The change in volume per atom and substitution energy given below for 11 bismuth-doped crystals were obtained from r2SCAN+rVV10 calculations performed with VASP.

```json
[
  {"crystal": "HgCN2", "crystal structure": "P2_1/c", "defect": "Bi-doped, cell of 32 atoms", "change in volume (%)": -0.31, "substitution energy (eV)": 0.1},
  {"crystal": "WTe2", "crystal structure": "P6_3/mmc", "defect": "Bi-doped, cell of 24 atoms", "change in volume (%)": 0.19, "substitution energy (eV)": 1.7},
  {"crystal": "Mo2Te3S", "crystal structure": "P3m1", "defect": "Bi-doped, cell of 24 atoms", "change in volume (%)": 0.24, "substitution energy (eV)": 1.0},
  {"crystal": "Sb2Te3", "crystal structure": "R-3m", "defect": "Bi-doped, cell of 35 atoms", "change in volume (%)": 0.52, "substitution energy (eV)": -0.3},
  {"crystal": "GeSb2Te4", "crystal structure": "R3m", "defect": "Bi-doped, cell of 28 atoms", "change in volume (%)": 0.63, "substitution energy (eV)": -0.3},
  {"crystal": "Ge7SnSe8", "crystal structure": "Cm", "defect": "Bi-doped, cell of 32 atoms", "change in volume (%)": 0.85, "substitution energy (eV)": 1.9},
  {"crystal": "Ge3SnSe3S", "crystal structure": "Pm", "defect": "Bi-doped, cell of 32 atoms", "change in volume (%)": 0.90, "substitution energy (eV)": 0.6},
  {"crystal": "ZrSe2", "crystal structure": "CdI2 type", "defect": "Bi-doped, cell of 27 atoms", "change in volume (%)": 1.11, "substitution energy (eV)": 3.0},
  {"crystal": "SnSeS", "crystal structure": "P3m1", "defect": "Bi-doped, cell of 24 atoms", "change in volume (%)": 1.36, "substitution energy (eV)": 1.3},
  {"crystal": "Mo2Te2SeS", "crystal structure": "P3m1", "defect": "Bi-doped, cell of 24 atoms", "change in volume (%)": 4.73, "substitution energy (eV)": 4.2},
  {"crystal": "VS2", "crystal structure": "P6_3mc", "defect": "Bi-doped, cell of 24 atoms", "change in volume (%)": 10.05, "substitution energy (eV)": 3.8}
]
```

- There is a broad tendency for the change in volume per atom to increase with the substitution energy: entries with a higher substitution energy mostly show a larger change in volume per atom.
- Bi-doped WTe2 and Bi-doped GeSb2Te4 provide a counterexample. The substitution energy of Bi-doped WTe2 is higher (1.7 eV against −0.3 eV), but the change in volume per atom of Bi-doped WTe2 is smaller (0.19 % against 0.63 %).
- The same departure from the trend is seen for Bi-doped Ge7SnSe8 and Bi-doped SnSeS: the substitution energy is higher for Bi-doped Ge7SnSe8 (1.9 eV) than for Bi-doped SnSeS (1.3 eV), but the change in volume per atom of Bi-doped Ge7SnSe8 (0.85 %) is smaller than that of Bi-doped SnSeS (1.36 %).

The defects considered are neutral. Defect energies are given with respect to the pure elements as the reservoirs for added or removed atoms.